The table lists density and maximum zone-centre phonon frequency without LO shift for 14 crystals that contain nitrogen, calculated with PET-OMat-S+D3(BJ) in UPET. The mean atomic mass depends only on the formula of a crystal and is therefore not part of the calculated results.

```json
[
  {"crystal": "Sc2Al3B3N8", "structure": "Pm", "density (g/cm³)": 3.47, "max. phonon at Γ, no LO shift (cm⁻¹)": 1053.6, "mean atomic mass (u)": 19.7},
  {"crystal": "Li3GaN2", "structure": "I4_1/amd", "density (g/cm³)": 3.00, "max. phonon at Γ, no LO shift (cm⁻¹)": 964.2, "mean atomic mass (u)": 19.8},
  {"crystal": "AlBPN", "structure": "P-6m2", "density (g/cm³)": 2.41, "max. phonon at Γ, no LO shift (cm⁻¹)": 1032.3, "mean atomic mass (u)": 20.7},
  {"crystal": "GaB5P3N3", "structure": "Amm2", "density (g/cm³)": 2.82, "max. phonon at Γ, no LO shift (cm⁻¹)": 1560.7, "mean atomic mass (u)": 21.6},
  {"crystal": "B5SbN6", "structure": "Amm2", "density (g/cm³)": 3.48, "max. phonon at Γ, no LO shift (cm⁻¹)": 1570.3, "mean atomic mass (u)": 21.7},
  {"crystal": "Sc4Al2GaN7", "structure": "R3m", "density (g/cm³)": 4.70, "max. phonon at Γ, no LO shift (cm⁻¹)": 709.8, "mean atomic mass (u)": 28.7},
  {"crystal": "AlGa2BN4", "structure": "Pm", "density (g/cm³)": 4.98, "max. phonon at Γ, no LO shift (cm⁻¹)": 932.3, "mean atomic mass (u)": 29.2},
  {"crystal": "ScAlGaN3", "structure": "Imm2", "density (g/cm³)": 5.22, "max. phonon at Γ, no LO shift (cm⁻¹)": 643.4, "mean atomic mass (u)": 30.6},
  {"crystal": "ScAlGa2N4", "structure": "Pm", "density (g/cm³)": 4.66, "max. phonon at Γ, no LO shift (cm⁻¹)": 696.9, "mean atomic mass (u)": 33.4},
  {"crystal": "YSc3InN5", "structure": "I4mm", "density (g/cm³)": 5.55, "max. phonon at Γ, no LO shift (cm⁻¹)": 631.8, "mean atomic mass (u)": 40.9},
  {"crystal": "GaBAsN", "structure": "P-6m2", "density (g/cm³)": 4.05, "max. phonon at Γ, no LO shift (cm⁻¹)": 900.0, "mean atomic mass (u)": 42.4},
  {"crystal": "YGaN2", "structure": "I4_1/amd", "density (g/cm³)": 6.28, "max. phonon at Γ, no LO shift (cm⁻¹)": 614.0, "mean atomic mass (u)": 46.7},
  {"crystal": "ZnSnN2", "structure": "R3m", "density (g/cm³)": 6.43, "max. phonon at Γ, no LO shift (cm⁻¹)": 624.6, "mean atomic mass (u)": 53.0},
  {"crystal": "Hf3Ge3N8", "structure": "Pm", "density (g/cm³)": 7.16, "max. phonon at Γ, no LO shift (cm⁻¹)": 880.8, "mean atomic mass (u)": 61.8}
]
```

Of all the entries, B5SbN6 reaches the highest maximum zone-centre phonon frequency without LO shift and YGaN2 the lowest, with 1570.3 cm⁻¹ and 614.0 cm⁻¹ respectively. Crystals with a higher density tend to have a lower maximum zone-centre phonon frequency without LO shift, though not in every case.

A departure from this pattern is seen for B5SbN6 and AlBPN. Their densities are 3.48 g/cm³ and 2.41 g/cm³, so B5SbN6 has the higher density, but the maximum zone-centre phonon frequencies without LO shift are 1570.3 cm⁻¹ and 1032.3 cm⁻¹, so the maximum zone-centre phonon frequency without LO shift of B5SbN6 is higher. Although the density of Sc2Al3B3N8 (3.47 g/cm³) is close to that of B5SbN6 (3.48 g/cm³), the two differ noticeably in maximum zone-centre phonon frequency without LO shift, with 1053.6 cm⁻¹ against 1570.3 cm⁻¹. The mean maximum zone-centre phonon frequency without LO shift is 1174.9 cm⁻¹ for the 6 crystals that contain boron and 720.7 cm⁻¹ for all other entries.